**Electron affinity, minimum direct gap and surface energy in films with (110) faces**

The table lists the electron affinity, minimum direct gap and surface energy of 14 films with (110) faces, all calculated with LDA in SIESTA 5.4.2.

<table>
<tr><th>crystal</th><th>crystal structure</th><th>film</th><th>electron affinity (eV)</th><th>minimum direct gap (eV)</th><th>surface energy (J/m²)</th></tr>
<tr><td>MgF2(110)</td><td>rutile</td><td>13.1 Å</td><td>3.1</td><td>5.872</td><td>0.9</td></tr>
<tr><td>HfSiO4(110)</td><td>I4_1/amd</td><td>9.3 Å</td><td>3.6</td><td>4.496</td><td>1.8</td></tr>
<tr><td>NaH(110)</td><td>rock salt</td><td>8.5 Å</td><td>1.5</td><td>3.392</td><td>0.6</td></tr>
<tr><td>MgZnO2(110)</td><td>P4/mmm</td><td>8.5 Å</td><td>3.0</td><td>2.980</td><td>1.2</td></tr>
<tr><td>SiO2(110)</td><td>C222_1</td><td>12.9 Å</td><td>4.8</td><td>2.256</td><td>1.8</td></tr>
<tr><td>MgO(110)</td><td>rock salt</td><td>13.5 Å</td><td>2.4</td><td>2.211</td><td>2.7</td></tr>
<tr><td>CdS(110)</td><td>zinc blende</td><td>14.4 Å</td><td>4.5</td><td>1.556</td><td>0.6</td></tr>
<tr><td>CuBr(110)</td><td>zinc blende</td><td>6.1 Å</td><td>4.1</td><td>1.485</td><td>0.2</td></tr>
<tr><td>CaTe(110)</td><td>rock salt</td><td>20.0 Å</td><td>2.9</td><td>1.302</td><td>0.8</td></tr>
<tr><td>SnO2(110)</td><td>rutile</td><td>6.8 Å</td><td>7.0</td><td>0.994</td><td>1.2</td></tr>
<tr><td>InN(110)</td><td>zinc blende</td><td>5.3 Å</td><td>4.7</td><td>0.848</td><td>1.7</td></tr>
<tr><td>ScInN2(110)</td><td>P4/mmm</td><td>9.2 Å</td><td>3.8</td><td>0.647</td><td>1.2</td></tr>
<tr><td>GaSb(110)</td><td>zinc blende</td><td>17.1 Å</td><td>4.1</td><td>0.576</td><td>0.7</td></tr>
<tr><td>MgGeAs2(110)</td><td>I-42d</td><td>6.3 Å</td><td>4.8</td><td>0.420</td><td>0.8</td></tr>
</table>

Knowing the minimum direct gap of a crystal in this table tells us little about its surface energy. We find the highest surface energy for MgO(110), at 2.7 J/m², and the lowest surface energy for CuBr(110), at 0.2 J/m². Splitting the table, we find a mean surface energy of 1.7 J/m² among the 5 crystals that contain oxygen and 0.8 J/m² among the remaining ones.